### Overview of maximum atomic spin moment, distance to the site's neighbours and gap between filled and empty levels in point defects in crystals that contain oxygen

The values below are maximum atomic spin moment, distance to the site's neighbours and gap between filled and empty levels of 9 point defects in crystals that contain oxygen, computed with r2SCAN as implemented in the unnamed code.

| crystal | crystal structure | defect | max. spin moment of an atom (μB) | mean distance to neighbours (Å) | gap between filled and empty levels (eV) |
|---|---|---|---|---|---|
| MgTi2O5 | Cmcm | In-doped, cell of 48 atoms | 0.08 | 2.14 | 0.000 |
| PbO2 | Pbcn | Ga-doped, cell of 24 atoms | 0.48 | 2.01 | 0.000 |
| CaO | rock salt | 3.7% Ge | 0.85 | 2.65 | 0.000 |
| Sr4SnO6 | R-3c | Ga-doped, cell of 44 atoms | 0.13 | 2.05 | 0.026 |
| LaAlO3 | R-3c | 25% Ru | 0.67 | 2.03 | 0.314 |
| SiO2 | P3_221 | V-doped, cell of 27 atoms | 0.79 | 1.77 | 0.768 |
| V2O5 | C2/c | 3.33% N | 0.69 | 1.85 | 0.890 |
| Ta2O5 | Cmmm | Cr-doped, cell of 28 atoms | 0.95 | 1.88 | 1.188 |
| MgO | rock salt | Pd-doped, cell of 54 atoms | 1.31 | 2.21 | 1.787 |

Where the maximum atomic spin moment is larger, the gap between filled and empty levels is usually larger too. Compare CaO with 3.7% Ge and LaAlO3 with 25% Ru: the maximum atomic spin moment is 0.85 μB for CaO with 3.7% Ge and 0.67 μB for LaAlO3 with 25% Ru, yet the gap between filled and empty levels of CaO with 3.7% Ge, 0.000 eV, is smaller than that of LaAlO3 with 25% Ru, 0.314 eV.